Crystals of space group P4_2/mnm that contain phosphorus, with band gap, mean nearest-neighbour distance, formation energy and density

Here are 7 crystals of space group P4_2/mnm that contain phosphorus. The band gap, mean nearest-neighbour distance, formation energy and density in each row come from PBEsol calculations run in VASP.

| crystal | band gap (eV) | mean nearest-neighbour distance (Å) | formation energy (eV/atom) | density (g/cm³) |
|---|---|---|---|---|
| LuPd4P2 | 0.00 | 2.4536 | -0.83 | 10.207 |
| LuPt4P2 | 0.00 | 2.4148 | -0.79 | 15.280 |
| AlP | 1.67 | 2.3529 | -0.50 | 2.244 |
| GaP | 1.05 | 2.3365 | -0.32 | 3.943 |
| LuNi4P2 | 0.00 | 2.3320 | -0.91 | 9.154 |
| LuCo4P2 | 0.00 | 2.3054 | -0.85 | 9.461 |
| HfNi4P2 | 0.00 | 2.2879 | -0.87 | 9.578 |

The density ranges from 2.244 g/cm³ for AlP up to 15.280 g/cm³ for LuPt4P2. Crystals with a higher density mostly have a smaller band gap. LuNi4P2 9.154 g/cm³, LuPd4P2 10.207 g/cm³, LuPt4P2 15.280 g/cm³. Going down the group, the density rises at each step.